For 14 crystals that contain oxygen, the table gives the band gaps as calculated with PBEsol in Elk 10.4.9. Before these calculations, the structures were relaxed with PBE. The mean atomic mass is not a result of the calculations but follows directly from the formula.

```
crystal           structure  mean atomic mass (u)  band gap (eV)
LiAlO2                 R-3m                 16.48           6.08
ZrHfO4               I4_1/a                 55.62           4.23
ZrO2               P4_2/nmc                 41.07           3.96
SrHfO3     cubic perovskite                 62.82           3.67
Ba2ZrSnO6            P4/mmm                 58.06           2.85
Sr2TiSnO6            P4/mmm                 43.78           2.66
Sr2HfTiO6            P4/mmm                 49.76           2.36
La2O3                P6/mmm                 65.16           1.55
MgZnO2               P4/mmm                 30.42           1.39
Bi2SO2               I4/mmm                 96.40           0.73
Ca3CO                 Pm-3m                 29.65           0.32
Ca3SiO                Pm-3m                 32.86           0.00
TlAuO2                 R-3m                108.34           0.00
SrNbO3     cubic perovskite                 45.70           0.00
```

Among the crystals, 3 contain zirconium. Their band gaps average 3.68 eV, those of the others 1.71 eV. In this table, the band gap and the mean atomic mass are not related in any clear way. The calculations say nothing about whether each of these crystals can be made. Some of them have so far existed only on paper.